The table lists the gap between filled and empty levels and substitution energy of 10 indium-doped crystals. All values were calculated with PBEsol in ABINIT.

| crystal | crystal structure | defect | gap between filled and empty levels (eV) | substitution energy (eV) |
|---|---|---|---|---|
| Zn2SiO4 | I-42d | In-doped, cell of 28 atoms | 0.00 | 6.973 |
| TiO2 | P4_2/mnm | In-doped, +1.2% biaxial strain in the (001) plane, cell of 24 atoms | 0.00 | 6.427 |
| SrF2 | fluorite | In-doped, cell of 24 atoms | 0.15 | 6.225 |
| AlGa3O6 | R3 | In-doped, cell of 40 atoms | 2.92 | 4.447 |
| HfSn3O8 | P2/m | In-doped, cell of 24 atoms | 0.00 | 2.361 |
| AlGa2P3 | P3m1 | In-doped, cell of 48 atoms | 1.39 | 0.882 |
| SiGe | wurtzite | In-doped, cell of 36 atoms | 0.00 | 0.791 |
| AlGaAsP | R3m | In-doped, cell of 28 atoms | 0.98 | 0.761 |
| BaSi2 | Pnma | In-doped, cell of 24 atoms | 0.00 | 0.677 |
| Al2Ga3As2P3 | R3m | In-doped, cell of 30 atoms | 1.01 | 0.503 |

Taking only the 4 crystals that contain gallium, the mean gap between filled and empty levels is 1.57 eV. Taking all the others, it is 0.02 eV. We see no clear link between the gap between filled and empty levels and the substitution energy here. The defects carry no charge. Their energies count atoms as exchanged with the pure elements.